Debye temperature, Young's modulus and maximum zone-centre phonon frequency without LO shift across crystals that contain silicon

For this table we took 17 crystals that contain silicon and ran PET-OMat-S+D3(BJ) calculations in UPET 0.3.1 to get their Debye temperature, Young's modulus and maximum zone-centre phonon frequency without LO shift.

```
crystal       structure  elastic Debye temperature (K)  Young's modulus (GPa)  max. phonon at Γ, no LO shift (cm⁻¹)
Cu4SiCS6             C2                         295.22                     55                                   883
Zr3Si3N8            P-6                         323.02                     60                                   943
Hf3Si3As8            C2                         251.32                     77                                   354
Si3Ge6Sn5           R3m                         284.18                     81                                   369
Hf3Si3N8            P-6                         351.37                    110                                   958
CuSi2P3            Imm2                         503.76                    134                                   532
Zr3Si3N8           Imm2                         513.85                    156                                   876
SiGeSnN4             Pm                         496.44                    160                                   941
Zr3Si3N8           R-3m                         533.74                    174                                   877
Hf3Si6Ge3N16         P1                         528.81                    193                                   995
Zr3Si3N8             R3                         578.97                    194                                   903
Si3Sn3N8             C2                         539.57                    196                                   927
Hf3Si3N8             R3                         481.14                    207                                   913
Ru4SiGe3             R3                         406.72                    220                                   409
Ti3Si3N8           R-3m                         762.33                    262                                   895
WMo2Si6            C222                         615.25                    364                                   437
Si5CN8              I-4                        1127.82                    436                                   993
```

There was a rough trend: a higher Young's modulus tended to come with a higher Debye temperature. One exception was Ru4SiGe3 against Zr3Si3N8 (R-3m). Ru4SiGe3 had the higher Young's modulus (220 GPa against 174 GPa), yet its Debye temperature was lower, 406.72 K against 533.74 K. Looking down the Young's modulus column, Si5CN8 came out on top with 436 GPa, while Cu4SiCS6 was at the other end with 55 GPa.